# The degree of spin polarisation near the Fermi level, lattice parameter c and density of crystals of the NiAs type

Calculations with PBE in VASP 6.6.1 give the degree of spin polarisation near the Fermi level, lattice parameter c and density of 11 crystals of the NiAs type, collected in the table.

```
crystal  degree of spin polarisation (%)  c (Å)  density (g/cm³)
FePd                               66.20  8.694            9.680
CrPb                               12.72  5.790            9.148
MnPd                               47.96  8.548            8.750
ZnCo                               63.95  8.349            8.419
CoSe                                3.21  5.217            7.717
ErS                                89.36  6.779            7.414
MnN                                16.61  4.957            6.797
MnAs                               20.93  5.504            6.724
FeSi                               13.17  7.000            6.095
FeO                                78.90  5.444            6.006
TiCu                               41.40  4.715            5.620
```

At the extremes of density lie FePd, with 9.680 g/cm³, and TiCu, with 5.620 g/cm³. Crystals with a higher density tend to have a larger lattice parameter c as well. The trend does not hold for CoSe and FeSi. Although the density of CoSe is higher (7.717 g/cm³ versus 6.095 g/cm³), its lattice parameter c, 5.217 Å, is smaller than that of FeSi, 7.000 Å. PBE usually gives volumes slightly larger than measured ones, and hence densities slightly too low.